**A table of densities of states near the Fermi level for crystals that contain palladium**

To get a feel for how such data can be read, we start from a table of 8 crystals that contain palladium. Their densities of states near the Fermi level were calculated with PBEsol in Quantum ESPRESSO. The structures used here were not relaxed with the same method but had been relaxed beforehand with PBE. The values of mean atomic mass are not outcomes of the calculations but follow from the formula of each crystal.

```
crystal             mean atomic mass (u)  DOS within 0.2 eV of the Fermi level (states/eV per atom)
Pd5Pt (Pmmm)                      121.20                                                       2.10
Pd2Pt3 (I4/mmm)                   159.62                                                       1.99
ScPdIr (Imma)                     114.53                                                       0.93
Cu3Pd (Cu3Au type)                 74.26                                                       0.39
NiPdSn2 (P2_1/m)                  100.63                                                       0.35
NiPdGe2 (P2_1/m)                   77.59                                                       0.35
PdSi (P2_13)                       67.25                                                       0.33
NiPdSi2 (P2_1)                     55.32                                                       0.32
```

As a rule of thumb for this table, a higher density of states near the Fermi level mostly comes with a higher mean atomic mass, even if not every pair of crystals follows it. Not every pair follows the trend, however. Cu3Pd has a higher density of states near the Fermi level than NiPdSn2, with 0.39 states/eV per atom compared with 0.35 states/eV per atom, but its mean atomic mass of 74.26 u is lower than the 100.63 u of NiPdSn2. It can also help to split the table into groups. The 3 crystals that contain nickel have a mean density of states near the Fermi level of 0.34 states/eV per atom, while the rest have a mean of 1.15 states/eV per atom.